The mean nearest-neighbour distance, density and formation energy of 16 crystals that contain antimony were obtained from r2SCAN calculations performed with GPAW 26.7.0 and are collected in the table. The mean atomic mass was determined from the formula of each crystal, not from the calculations.

| crystal | structure | mean nearest-neighbour distance (Å) | density (g/cm³) | formation energy (eV/atom) | mean atomic mass (u) |
|---|---|---|---|---|---|
| Na4Mg4Sb3P | Cm | 2.803 | 2.7 | -0.5020 | 49 |
| RbLi2Sb | Heusler | 3.210 | 3.6 | -0.5427 | 55 |
| Al2InSbP2 | I-4m2 | 2.479 | 3.9 | -0.4266 | 59 |
| Ge2BiSbS5 | Cm | 2.468 | 4.7 | -0.2561 | 71 |
| Ti2CoRuSb2 | R3m | 2.552 | 7.7 | -0.5946 | 83 |
| Sb2TeS2 | I4/mmm | 2.854 | 5.6 | -0.0185 | 87 |
| In3SbP2 | Imm2 | 2.596 | 5.1 | -0.3120 | 88 |
| In3SbP2 | I-4m2 | 2.617 | 5.1 | -0.2923 | 88 |
| Nb6AlSb | F4_132 | 2.697 | 8.2 | -0.2910 | 88 |
| KSb2 | C2/m | 3.106 | 4.1 | -0.4002 | 94 |
| In3SbAs2 | P3m1 | 2.669 | 5.6 | -0.3250 | 103 |
| AlIn2Sb3 | P3m1 | 2.747 | 5.2 | -0.2456 | 104 |
| In2SbAs | P3m1 | 2.697 | 5.6 | -0.2889 | 107 |
| GaInSb2 | P3m1 | 2.703 | 5.6 | -0.2138 | 107 |
| CdSnSb2 | I-42d | 2.825 | 5.7 | -0.0890 | 119 |
| BiSb6As | R3m | 2.839 | 6.8 | 0.0179 | 127 |

Crystals with a higher formation energy tend to have a higher mean atomic mass as well. Not every pair fits. For Ge2BiSbS5 the formation energy is -0.2561 eV/atom and the mean atomic mass is 71 u. For KSb2 they are -0.4002 eV/atom and 94 u. The mean atomic mass of Ge2BiSbS5 is lower, although its formation energy is higher. For Sb2TeS2 relative to In3SbAs2, too, the tendency is not observed. With -0.0185 eV/atom against -0.3250 eV/atom, the formation energy of Sb2TeS2 is higher, whereas its mean atomic mass of 87 u is lower than the value of 103 u found for In3SbAs2.